For 12 sheets that contain molybdenum, the following table gives the mean nearest-neighbour distance and layer spacing as calculated with PBE+D3(BJ) in VASP.

```
crystal                      form  mean nearest-neighbour distance (Å)  layer spacing (Å)
Mo3Se4                   2 layers                               2.5347             14.555
MoAsBr                   2 layers                               2.5770              6.581
MoTeS      turned 180°, S over Mo                               2.5176              6.447
WMoSe4                   3 layers                               2.5321              6.394
NbMoSe4                  2 layers                               2.5493              6.295
W2MoSe3S3                2 layers                               2.4483              6.287
TaMoSe4                  4 layers                               2.5544              6.234
MoPI                     3 layers                               2.5512              6.209
ReMoS4                   3 layers                               2.3869              6.023
ReMo3S8                  2 layers                               2.3950              6.018
TiWMoS6                  2 layers                               2.3934              5.922
V2WMoO10                 2 layers                               1.7308              4.494
```

On the whole, crystals with a larger mean nearest-neighbour distance also have a larger layer spacing, though not every pair follows this. Not every crystal fits, though. TaMoSe4 has a larger mean nearest-neighbour distance than MoTeS (2.5544 Å against 2.5176 Å), yet a smaller layer spacing (6.234 Å against 6.447 Å).

Looking down the layer spacing column, the largest value belongs to Mo3Se4 (14.555 Å) and the smallest to V2WMoO10 (4.494 Å). With mean nearest-neighbour distance values of 2.5347 Å and 2.5512 Å, Mo3Se4 and MoPI are hard to tell apart, but their layer spacing of 14.555 Å and 6.209 Å sets them clearly apart.